**Calculated lattice parameter a, formation energy and band gap for crystals of space group Fd-3m that contain antimony**

This table holds calculated lattice parameter a, formation energy and band gap for 9 crystals of space group Fd-3m that contain antimony. The method was PBEsol, and the program VASP.

```
crystal	a (Å)	formation energy (eV/atom)	band gap (eV)
Si2Sb2O7	9.726	-1.97	1.9
Ti2Sb2O7	10.147	-2.24	1.9
Os2Sb2O7	10.155	-1.11	0.2
AgSbO3	10.291	-1.06	0.1
Cd2Sb2O7	10.326	-1.44	0.5
Hf2Sb2O7	10.504	-2.45	2.2
Sn2Sb2O7	10.511	-1.48	2.0
Si3Sb4	11.307	0.35	0.0
LiSbTe2	12.051	-0.45	0.9
```

The largest band gap in the table is that of Hf2Sb2O7, at 2.2 eV, and the smallest is that of Si3Sb4, at 0.0 eV. A higher formation energy mostly goes together with a smaller band gap in this table. Against the tendency, LiSbTe2 shows a higher formation energy than Os2Sb2O7 (−0.45 eV/atom against −1.11 eV/atom) together with a larger band gap (0.9 eV against 0.2 eV).